Calculated effective electron mass, minimum direct gap and effective hole mass of crystals of four elements

We calculated the effective electron mass, minimum direct gap and effective hole mass of 19 crystals of four elements with PBE, using VASP 6.6.1. The values are collected below. Structure relaxation was done earlier, with PBEsol.

```
crystal	structure	electron mass (mₑ)	minimum direct gap (eV)	hole mass (mₑ)
Mg2SiGeN4	Pc	0.3	3.690	1.679
Sc2GaInO6	P-6m2	0.4	2.676	1.196
KLaC2O6	Pmn2_1	1.9	3.954	2.181
Al2GaBN4	I-42m	0.4	3.105	0.609
NbGe2SbO6	Amm2	0.5	1.802	0.686
Sc2GaIn2N5	Cm	0.2	1.957	0.481
InTlTeSe	Ima2	0.4	0.401	0.334
KLiTa2O6	R32	0.5	2.621	2.178
HfSiGe2O8	Pm	0.4	1.877	1.556
BaSrTi2O6	Fm-3m	0.6	1.824	1.159
Ga3In3WO12	R3	0.3	2.448	4.264
HfSiCO6	P1	1.9	4.774	2.801
PdPtSe2S2	P2_1/c	0.6	0.729	0.647
YSc2GaN4	I-4m2	0.3	0.609	0.303
HfSi4GeN8	Pm	0.5	2.901	1.313
Hf2NiPtGe2	R3m	0.8	1.288	0.556
ZnCdSiO4	Imma	0.3	1.705	1.037
LiAgP2Se6	C2	0.5	0.889	0.438
HfCd2SnO6	P4/m	0.2	1.379	1.706
```

The effective hole mass is largest for Ga3In3WO12 and smallest for YSc2GaN4, with values of 4.264 mₑ and 0.303 mₑ. Crystals with a larger effective hole mass mostly have a larger minimum direct gap as well. Compare HfCd2SnO6 and Al2GaBN4: the effective hole mass of HfCd2SnO6 is larger (1.706 mₑ against 0.609 mₑ), while its minimum direct gap of 1.379 eV is smaller than the 3.105 eV of Al2GaBN4. Mg2SiGeN4 and HfCd2SnO6 are almost equal in effective hole mass, 1.679 mₑ and 1.706 mₑ, while the minimum direct gap is 3.690 eV for Mg2SiGeN4 and 1.379 eV for HfCd2SnO6.